## Minimum direct gaps of crystals that contain selenium, computed values

For 20 crystals that contain selenium, the minimum direct gaps given here were obtained from PBE0 calculations carried out with PySCF. The geometries were taken from an earlier relaxation with PBE+D3(BJ). The mean atomic mass listed in the table is not a result of the calculations but follows directly from the chemical formula.

| crystal | structure | mean atomic mass (u) | minimum direct gap (eV) |
|---|---|---|---|
| Bi2Se3 | R-3m | 131 | 1.07 |
| TaSbSe5 | Pm | 100 | 0.30 |
| InSe | P6_3/mmc | 97 | 1.69 |
| InSe | C2/m | 97 | 2.32 |
| Mo2TeSe3 | P3m1 | 93 | 2.14 |
| SnSe2 | CdI2 type | 92 | 2.09 |
| W2SeS3 | P3m1 | 90 | 2.64 |
| TaInSe2S2 | Pm | 86 | 1.44 |
| Mo2TeSe2S | P3m1 | 85 | 1.93 |
| MoSe2 | P6_3/mmc | 85 | 2.74 |
| ZrSe2 | CdI2 type | 83 | 2.32 |
| Ga4TeSe2S | P3m1 | 75 | 1.91 |
| ZnSe | wurtzite | 72 | 2.84 |
| ZnSe | zinc blende | 72 | 2.84 |
| MoSeS | P-3m1 | 69 | 2.89 |
| Ga4TeSeS2 | P3m1 | 69 | 1.76 |
| ZrSeS | P3m1 | 67 | 2.64 |
| Mo2SeS3 | P3m1 | 61 | 2.48 |
| Al4TeSe2S | P3m1 | 53 | 2.80 |
| SeS2 | C2 | 48 | 3.09 |

The minimum direct gap is largest for SeS2, at 3.09 eV, and smallest for TaSbSe5, at 0.30 eV. In general, a larger minimum direct gap goes along with a lower mean atomic mass in this set.

This is not without exceptions. W2SeS3, whose minimum direct gap of 2.64 eV is larger than that of Ga4TeSeS2 (1.76 eV), has a mean atomic mass of 90 u, which is higher than the 69 u of Ga4TeSeS2. InSe (C2/m) and TaInSe2S2 likewise depart from the tendency, since InSe (C2/m) has the larger minimum direct gap (2.32 eV versus 1.44 eV) while its mean atomic mass of 97 u is higher than the 86 u found for TaInSe2S2.